### Computed minimum direct gap and mean nearest-neighbour distance for sheets that contain molybdenum

We report here the minimum direct gap and mean nearest-neighbour distance of 10 sheets that contain molybdenum, each calculated with vdW-DF-C09 in SIESTA.

```
crystal                     form  minimum direct gap (eV)  mean nearest-neighbour distance (Å)
ZnMoO4              single layer                    3.049                                 1.85
MoSnO5                  2 layers                    2.416                                 1.89
MoO3                single layer                    2.321                                 1.78
WMoO6               single layer                    1.948                                 1.79
WMoSe4              single layer                    1.575                                 2.55
MoSe2               single layer                    1.550                                 2.55
WMoTe2S2            single layer                    1.500                                 2.53
Mo2Te3Se            single layer                    1.182                                 2.65
MoSeS     turned 180°, S over Se                    1.108                                 2.46
MoTe2                   2 layers                    1.078                                 2.74
```

Of all entries, MoTe2 has the largest mean nearest-neighbour distance (2.74 Å) and MoO3 the smallest (1.78 Å). With few exceptions, the mean nearest-neighbour distance is smaller where the minimum direct gap is larger. One departure from this trend involves WMoSe4 and MoSeS: although the minimum direct gap of WMoSe4 is larger (1.575 eV versus 1.108 eV), its mean nearest-neighbour distance, 2.55 Å, is larger than that of MoSeS, 2.46 Å. Likewise, ZnMoO4 shows a larger minimum direct gap than MoO3 (3.049 eV and 2.321 eV, respectively) but a mean nearest-neighbour distance that is larger (1.85 Å against 1.78 Å).